## Calculated work function and density of states near the Fermi level for films with (100) faces

We calculated work function and density of states near the Fermi level for 16 films with (100) faces with PBE, using SIESTA 5.4.2, and put the results in the table below.

\begin{tabular}{lrrrr}
\hline
crystal & crystal structure & film & work function (eV) & DOS within 0.2 eV of the Fermi level (states/eV per atom) \\
\hline
Pd2Rh(100) & C2/m & 13.5 Å & 5.140 & 2.30 \\
Pt2SiGe(100) & Pmn2\_1 & 7.3 Å & 4.629 & 0.43 \\
VWO4(100) & Cmmm & 10.0 Å & 4.489 & 0.41 \\
TaPd3(100) & I4/mmm & 7.9 Å & 4.466 & 0.84 \\
FeNi2(100) & I4/mmm & 6.3 Å & 3.971 & 0.98 \\
Ta2Ga3(100) & P4/m & 22.4 Å & 3.970 & 0.50 \\
ReW4(100) & C2/m & 12.9 Å & 3.965 & 0.77 \\
TiAl2(100) & Cmmm & 7.9 Å & 3.922 & 0.77 \\
TaNbN2(100) & Imm2 & 5.9 Å & 3.766 & 0.56 \\
TiTa2W3(100) & P2/m & 8.4 Å & 3.433 & 1.10 \\
TiAg(100) & P4/nmm & 8.7 Å & 3.223 & 0.89 \\
NbMo2(100) & Fmmm & 4.8 Å & 3.150 & 1.31 \\
BaAl4(100) & – & 9 Å, Al at the surface & 3.090 & 0.51 \\
Sc2Ni2Sn(100) & P4/mbm & 7.1 Å & 2.812 & 0.74 \\
Cs2ZrAsP(100) & Immm & 7.8 Å & 2.326 & 1.05 \\
BaSi(100) & Cmcm & 7.6 Å & 1.943 & 0.79 \\
\hline
\end{tabular}

If you try to line up work function against density of states near the Fermi level here, no pattern really shows up.